## Bulk modulus and lattice parameter c of crystals of space group P-42m

In the following table, 6 crystals of space group P-42m are compared by their bulk modulus and lattice parameter c. These values come from calculations with Stillinger-Weber in LAMMPS.

\begin{tabular}{lrr}
\hline
crystal & bulk modulus (GPa) & c (Å) \\
\hline
ZnCdHg2Te4 & 45.1 & 6.3951 \\
Hg4Te2SeS & 49.0 & 6.2442 \\
Zn2CdHgS4 & 75.7 & 5.5713 \\
Zn4TeSe2S & 75.7 & 5.7374 \\
Cd4TeSe2S & 52.2 & 6.0839 \\
Hg4TeSe2S & 52.5 & 6.1063 \\
\hline
\end{tabular}

The bulk modulus and the lattice parameter c tend to move in opposite directions, so a higher bulk modulus usually comes with a smaller lattice parameter c. Hg4TeSe2S and Cd4TeSe2S go against this tendency. Hg4TeSe2S has the higher bulk modulus of the two (52.5 GPa against 52.2 GPa), but its lattice parameter c (6.1063 Å) is larger than that of Cd4TeSe2S (6.0839 Å). The series Zn4TeSe2S 5.7374 Å, Cd4TeSe2S 6.0839 Å, Hg4TeSe2S 6.1063 Å changes only one element, which moves down a group of the periodic table. The lattice parameter c increases at each step.